# Films with (010) faces: mean nearest-neighbour distance and surface energy

The table below lists the mean nearest-neighbour distance and surface energy of 14 films with (010) faces, calculated at the SevenNet-0 level with SevenNet.

```json
[
  {"crystal": "Nb2O5(010)", "crystal structure": "Pmmn", "film": "12.9 Å", "mean nearest-neighbour distance (Å)": 1.8843, "surface energy (J/m²)": 0.61},
  {"crystal": "TiSiO4(010)", "crystal structure": "Cmmm", "film": "12.7 Å", "mean nearest-neighbour distance (Å)": 1.8184, "surface energy (J/m²)": 0.78},
  {"crystal": "Mg3NiC4(010)", "crystal structure": "Immm", "film": "8.6 Å", "mean nearest-neighbour distance (Å)": 1.7339, "surface energy (J/m²)": 0.90},
  {"crystal": "SrCa4O5(010)", "crystal structure": "C2/m", "film": "3.4 Å", "mean nearest-neighbour distance (Å)": 2.1743, "surface energy (J/m²)": 1.00},
  {"crystal": "La2ScInO6(010)", "crystal structure": "P2_1/c", "film": "8.6 Å", "mean nearest-neighbour distance (Å)": 2.1544, "surface energy (J/m²)": 1.02},
  {"crystal": "Ni2SiGe(010)", "crystal structure": "Pmn2_1", "film": "5.4 Å", "mean nearest-neighbour distance (Å)": 2.3681, "surface energy (J/m²)": 1.30},
  {"crystal": "Ge2N2O(010)", "crystal structure": "Cc", "film": "10.8 Å", "mean nearest-neighbour distance (Å)": 1.8082, "surface energy (J/m²)": 1.34},
  {"crystal": "CoNiSiGe(010)", "crystal structure": "P2_1/m", "film": "4.9 Å", "mean nearest-neighbour distance (Å)": 2.2692, "surface energy (J/m²)": 1.44},
  {"crystal": "ZrNi(010)", "crystal structure": "Cmcm", "film": "9.9 Å", "mean nearest-neighbour distance (Å)": 2.6407, "surface energy (J/m²)": 1.52},
  {"crystal": "Co2Si(010)", "crystal structure": "Pnma", "film": "3.7 Å", "mean nearest-neighbour distance (Å)": 2.3413, "surface energy (J/m²)": 2.11},
  {"crystal": "Fe2CoNi(010)", "crystal structure": "Cm", "film": "7.5 Å", "mean nearest-neighbour distance (Å)": 2.4145, "surface energy (J/m²)": 2.37},
  {"crystal": "NbMo(010)", "crystal structure": "Cmmm", "film": "9.2 Å", "mean nearest-neighbour distance (Å)": 2.7382, "surface energy (J/m²)": 2.38},
  {"crystal": "TaWMo2(010)", "crystal structure": "Cmm2", "film": "4.6 Å", "mean nearest-neighbour distance (Å)": 2.5921, "surface energy (J/m²)": 2.48},
  {"crystal": "V3Mn(010)", "crystal structure": "Cmmm", "film": "6.4 Å", "mean nearest-neighbour distance (Å)": 2.3436, "surface energy (J/m²)": 3.25}
]
```

For mean nearest-neighbour distance, the extremes are NbMo(010) at 2.7382 Å and Mg3NiC4(010) at 1.7339 Å, the former being the largest and the latter the smallest in the table. Crystals whose surface energy is higher mostly show a larger mean nearest-neighbour distance as well. Compare V3Mn(010) with ZrNi(010): surface energy 3.25 J/m² against 1.52 J/m², mean nearest-neighbour distance 2.3436 Å against 2.6407 Å. Here the higher surface energy comes with a smaller mean nearest-neighbour distance, contrary to the tendency. The comparison of Ge2N2O(010) with SrCa4O5(010) also runs counter to the pattern. The surface energy is higher for Ge2N2O(010) (1.34 J/m² against 1.00 J/m²), whereas the mean nearest-neighbour distance of Ge2N2O(010) is smaller (1.8082 Å against 2.1743 Å).